### Calculated band gaps of crystals that contain oxygen

Listed here are 17 crystals that contain oxygen together with their band gaps. The calculations used TPSS as implemented in VASP 6.6.1. Before these calculations, all structures had been relaxed with PBE. The column of mean atomic mass is taken from the formulas alone.

```
crystal	structure	band gap (eV)	mean atomic mass (u)
ZrO2	I4_1/amd	4.024	41.07
Sr2ScVO6	P4/mmm	0.000	36.71
In2O3	Pnma	0.346	55.53
TaNbO5	Pmc2_1	2.834	50.55
AlPbO2	P6_3/mmc	0.000	66.55
SiO2	P3_221	6.010	20.03
V2O3	Pnma	0.000	29.98
NaNbO3	cubic perovskite	1.657	32.78
Ba2TaBiO6	Fm-3m	2.725	76.06
Sr2HfPbO6	P4/m	1.420	65.69
SrCuO2	Cmcm	0.000	45.79
Li5In3O4	Pm	0.362	36.93
Ba2TaBiO6	Pmm2	2.122	76.06
ZrTiPb2O6	P4/mmm	2.265	64.95
SiO2	C2/c	5.968	20.03
Zr3GeO8	I-42m	4.177	39.52
SnO2	P6_322	2.131	50.24
```

Band gap does not follow mean atomic mass in any clear way here. Split by whether they contain strontium, the crystals differ in mean band gap: 0.473 eV for those 3, 2.473 eV for the others. Whether each of these crystals can be made is not settled by such calculations, and some of them exist only on paper.